This table gives calculated values of the mean nearest-neighbour distance and surface energy for 11 films with (10-10) faces. The calculations used PET-OMat-S as implemented in UPET 0.3.1.

```
crystal            crystal structure    film  mean nearest-neighbour distance (Å)  surface energy (J/m²)
CdTe(10-10)                 wurtzite  11.9 Å                                2.818                    0.2
Sr(10-10)                        hcp   7.2 Å                                4.145                    0.3
PdTe(10-10)                NiAs type  14.4 Å                                2.781                    0.4
InAg3(10-10)                   P-3m1  10.4 Å                                2.897                    0.4
Ga5InAs3P3(10-10)               P31m  18.1 Å                                2.420                    0.5
FeGe(10-10)                   P6/mmm   7.1 Å                                2.428                    1.3
CaNi2Si(10-10)              P6_3/mmc  10.3 Å                                2.449                    1.6
HfAlNi(10-10)                  P-62m  17.7 Å                                2.542                    2.1
FeNi(10-10)                     R-3m   4.3 Å                                2.400                    2.3
Mo2N(10-10)                 P6_3/mmc   9.9 Å                                2.136                    2.4
Nb6C5N(10-10)                  P-31m   4.6 Å                                2.059                    3.0
```

The largest mean nearest-neighbour distance in the table belongs to Sr(10-10) (4.145 Å), the smallest to Nb6C5N(10-10) (2.059 Å). There is a tendency for the surface energy to be lower where the mean nearest-neighbour distance is larger. HfAlNi(10-10) and Ga5InAs3P3(10-10) go against this tendency. The mean nearest-neighbour distance of HfAlNi(10-10) is larger (2.542 Å against 2.420 Å), while its surface energy is higher: 2.1 J/m² against 0.5 J/m². A similar mean nearest-neighbour distance does not guarantee a similar surface energy. Ga5InAs3P3(10-10) (2.420 Å) and FeNi(10-10) (2.400 Å) are close in mean nearest-neighbour distance, yet their surface energy is 0.5 J/m² and 2.3 J/m².